Results for point defects in crystals that contain selenium: defect formation energy and maximum gap near the Fermi level

This memo covers 10 point defects in crystals that contain selenium. For each one the table gives defect formation energy and maximum gap near the Fermi level, as calculated with PBE in VASP 6.6.1.

| crystal | crystal structure | defect | defect formation energy (eV) | max. gap near the Fermi level (eV) |
|---|---|---|---|---|
| Zn3Se2S | P6_3mc | S-on-Se antisite (site 1 of 2), cell of 36 atoms | -0.2 | 1.29 |
| Cd4SeS3 | P-43m | S-on-Se antisite, cell of 32 atoms | -0.1 | 0.90 |
| Cd2TeSe | P-4m2 | Te-on-Se antisite, cell of 32 atoms | 0.3 | 0.47 |
| MoTeSe | – | Te-on-Se antisite, sheet, cell of 36 atoms | 0.5 | 1.27 |
| Sc4Te3Se3 | – | Te-on-Se antisite (6-fold site), sheet, cell of 20 atoms | 0.8 | 0.64 |
| Hg4GeSnSe8 | C2 | Ge-on-Se antisite (site 1 of 4), cell of 28 atoms | 1.2 | 0.25 |
| Sb4Te5Se | Cm | Sb vacancy (site 3 of 4), cell of 29 atoms | 1.7 | 0.38 |
| CdSe | zinc blende | Cd vacancy, cell of 31 atoms | 2.1 | 0.68 |
| SnSeS | – | S-on-Sn antisite (next to 2 S and 4 Se), sheet, cell of 36 atoms | 2.5 | 0.92 |
| MgZnSeS | P3m1 | Se vacancy (next to 1 Mg and 3 Zn), cell of 47 atoms | 3.6 | 1.33 |

Knowing the defect formation energy of a crystal here tells you little about its maximum gap near the Fermi level. For maximum gap near the Fermi level, the range runs from 0.25 eV for the Ge-on-Se antisite in Hg4GeSnSe8 up to 1.33 eV for the Se vacancy in MgZnSeS. The 4 crystals that contain sulfur have a mean maximum gap near the Fermi level of 1.11 eV, against 0.61 eV for the rest. All defects here are neutral. Energies refer to atoms exchanged with the pure elements.